**Minimum direct gap, density and lattice parameter a of crystals with the cubic perovskite structure that contain oxygen**

All the values in the table below come from calculations, not measurements: SCAN in VASP was used to work out the minimum direct gap, density and lattice parameter a of 7 crystals with the cubic perovskite structure that contain oxygen.

```
crystal	minimum direct gap (eV)	density (g/cm³)	a (Å)
BaTiO3	2.236	6.030	4.0045
SrTiO3	2.604	5.112	3.9071
CaTiO3	2.776	3.940	3.8552
MgTiO3	2.925	3.609	3.8098
SrSnO3	2.969	6.315	4.0591
CaSnO3	3.594	5.315	4.0127
SrZrO3	4.203	5.292	4.1444
```

The highest density in this table is that of SrSnO3, 6.315 g/cm³, while the lowest is that of MgTiO3, 3.609 g/cm³. Broadly speaking, where the density is higher, the lattice parameter a is larger as well.

Compared with SrZrO3, BaTiO3 has the higher density (6.030 g/cm³ against 5.292 g/cm³), yet its lattice parameter a of 4.0045 Å is smaller than the 4.1444 Å of SrZrO3. Only one element differs along the series MgTiO3 3.609 g/cm³, CaTiO3 3.940 g/cm³, SrTiO3 5.112 g/cm³, BaTiO3 6.030 g/cm³, each time taking the next element down the same group, and each step brings a rise in the density.